For this exercise we calculated the change in volume per atom and distance to the site's neighbours of 11 point defects in crystals that contain tungsten with PBE+D3(BJ), using VASP, and collected the results in the table.

| crystal | crystal structure | defect | change in volume (%) | mean distance to neighbours (Å) |
|---|---|---|---|---|
| WMoSe2S2 | Pm | 12.5% N | −0.707 | 1.99 |
| WMoTe2S2 | P3m1 | 25% P | −0.650 | 2.41 |
| WSeS | P3m1 | Mo-doped, cell of 36 atoms | −0.069 | 2.42 |
| VW2MoS8 | Pmm2 | Nb-doped, cell of 24 atoms | 0.912 | 2.43 |
| WS2 | P6_3/mmc | Cl-doped, +2% biaxial strain in the (0001) plane, cell of 24 atoms | 0.070 | 2.54 |
| W3MoSe8 | P-6m2 | I-doped, cell of 36 atoms | 0.962 | 2.76 |
| NbW2MoSe8 | Pmm2 | 6.25% Sb | 1.208 | 2.85 |
| WMo3Se5S3 | P3m1 | P-doped, cell of 36 atoms | −0.703 | 2.42 |
| ZrWS4 | P-6m2 | In-doped, cell of 24 atoms | −0.298 | 2.60 |
| W2SeS3 | P3m1 | 8.33% V | −0.752 | 2.41 |
| TaW3Te2S6 | P3m1 | Sb-doped, cell of 36 atoms | −0.246 | 3.01 |

- Compare the change in volume per atom with the distance to the site's neighbours: where one is larger, the other is usually larger too.
- Nb-doped VW2MoS8 and Sb-doped TaW3Te2S6 go against this. The change in volume per atom is larger for Nb-doped VW2MoS8 (0.912 %) than for Sb-doped TaW3Te2S6 (−0.246 %), whereas the distance to the site's neighbours of Nb-doped VW2MoS8, 2.43 Å, is smaller than that of Sb-doped TaW3Te2S6, 3.01 Å.
- WMoSe2S2 with 12.5% N (−0.707 %) and P-doped WMo3Se5S3 (−0.703 %) are close in change in volume per atom, yet they stand well apart in distance to the site's neighbours, at 1.99 Å and 2.42 Å.
- The distance to the site's neighbours is largest for Sb-doped TaW3Te2S6, at 3.01 Å, and smallest for WMoSe2S2 with 12.5% N, at 1.99 Å.